### Crystals of space group Cmmm: density of states near the Fermi level, degree of spin polarisation near the Fermi level and maximum atomic spin moment

The table lists the density of states near the Fermi level, degree of spin polarisation near the Fermi level and maximum atomic spin moment of 9 crystals of space group Cmmm, calculated with PBEsol in Quantum ESPRESSO 7.5. The geometries come from an earlier relaxation with PBE. The mean atomic mass is not a calculated result but follows from the formula.

| crystal | mean atomic mass (u) | DOS within 0.2 eV of the Fermi level (states/eV per atom) | degree of spin polarisation (%) | max. spin moment of an atom (μB) |
|---|---|---|---|---|
| FeCoPt2 | 126.2 | 0.90 | 59 | 3.087 |
| HfV3N4 | 48.4 | 0.70 | 30 | 0.669 |
| Fe5Co3 | 57.0 | 0.64 | 47 | 2.663 |
| HfVO4 | 48.9 | 0.59 | 100 | 0.833 |
| TiTaO4 | 48.8 | 0.56 | 42 | 0.322 |
| VGeO4 | 31.3 | 0.51 | 90 | 0.764 |
| TiVO4 | 27.1 | 0.48 | 99 | 0.759 |
| TaCrSe4 | 91.5 | 0.43 | 55 | 2.567 |
| TaNiO4 | 50.6 | 0.39 | 11 | 0.880 |

The degree of spin polarisation near the Fermi level ranges from 11 % for TaNiO4 to 100 % for HfVO4. In this table, mean atomic mass and degree of spin polarisation near the Fermi level show no clear relation. Mean degree of spin polarisation near the Fermi level: 80 % for the 4 crystals that contain vanadium, 43 % for the rest. HfV3N4 and HfVO4 have nearly the same mean atomic mass (48.4 u, 48.9 u) but clearly different degrees of spin polarisation near the Fermi level (30 %, 100 %).